**Density of states near the Fermi level and Fermi velocity of crystals that contain silver**

We calculated the density of states near the Fermi level and Fermi velocity of 11 crystals that contain silver with revPBE, running the calculations in SIESTA. The table gathers the results. The geometry of each crystal comes from an earlier relaxation with PBEsol, a separate method. The mean atomic mass in the table is not a result of the calculations. It follows directly from the chemical formula.

| crystal | structure | DOS within 0.2 eV of the Fermi level (states/eV per atom) | mean atomic mass (u) | mean Fermi velocity (×10⁵ m/s) |
|---|---|---|---|---|
| TaAg3 | Cu3Au type | 1.78 | 126.1 | 2.2 |
| CoCuAgMo | F-43m | 1.02 | 81.6 | 2.0 |
| CoAgAu2 | C2/m | 0.93 | 140.2 | 2.9 |
| CoCuAg2 | P2/m | 0.87 | 84.6 | 3.1 |
| CoAg2 | CdI2 type | 0.85 | 91.6 | 3.9 |
| ScAg | CsCl type | 0.81 | 76.4 | 4.5 |
| CuAg2Ru | P3m1 | 0.80 | 95.1 | 4.1 |
| NiAg3 | P-6m2 | 0.58 | 95.6 | 5.3 |
| TiCuAg2 | P3m1 | 0.56 | 81.8 | 4.5 |
| AgInTe2 | R3m | 0.45 | 119.5 | 6.3 |
| AlCuAg2 | P3m1 | 0.27 | 76.6 | 8.8 |

Start by finding the ends of the range. TaAg3 has the highest density of states near the Fermi level in the table, 1.78 states/eV per atom, and AlCuAg2 has the lowest density of states near the Fermi level, 0.27 states/eV per atom. In this table, Fermi velocity and density of states near the Fermi level tend to pull against each other, with a higher Fermi velocity in most cases pairing with a lower density of states near the Fermi level. Not every pair follows this rule. TaAg3 has a higher Fermi velocity than CoCuAgMo (2.2 ×10⁵ m/s against 2.0 ×10⁵ m/s), yet its density of states near the Fermi level is higher: 1.78 states/eV per atom against 1.02 states/eV per atom.